Here are 11 crystals that contain mercury, each with its minimum direct gap, effective hole mass and density as calculated by PBEsol. The calculations were run in VASP 6.6.1.

| crystal | structure | minimum direct gap (eV) | hole mass (mₑ) | density (g/cm³) |
|---|---|---|---|---|
| K2Hg3Ge2S8 | C2 | 2.0 | 0.822 | 4.641 |
| Na4HgP2 | R-3m | 1.1 | 0.729 | 3.251 |
| Al2Hg3S6 | R3 | 1.1 | 0.597 | 5.340 |
| Na4HgSb2 | R-3m | 0.8 | 0.497 | 3.832 |
| Mg5HgSe2S4 | P3m1 | 1.2 | 0.444 | 3.483 |
| HgPb3Te4 | R3m | 0.6 | 0.402 | 6.599 |
| Zn4HgSeS4 | R3m | 0.9 | 0.392 | 5.286 |
| MgZnHgTe3 | Imm2 | 0.7 | 0.165 | 5.841 |
| Cd5HgSe3S3 | Cm | 0.4 | 0.159 | 5.699 |
| Zn5HgTe6 | Cm | 0.8 | 0.151 | 6.185 |
| ZnCd2HgTe4 | Pm | 0.3 | 0.092 | 6.363 |

As a rule of thumb, the effective hole mass follows the minimum direct gap here. A crystal whose minimum direct gap is larger mostly has an effective hole mass that is larger. Compare Zn5HgTe6 and HgPb3Te4: the minimum direct gap is larger for Zn5HgTe6 (0.8 eV, against 0.6 eV), while the effective hole mass is smaller (0.151 mₑ, against 0.402 mₑ). On average, the effective hole mass is 0.200 mₑ for the 4 crystals that contain zinc and 0.521 mₑ for the remaining ones. Of all the crystals in the table, K2Hg3Ge2S8 has the largest effective hole mass, at 0.822 mₑ, and ZnCd2HgTe4 has the smallest, at 0.092 mₑ.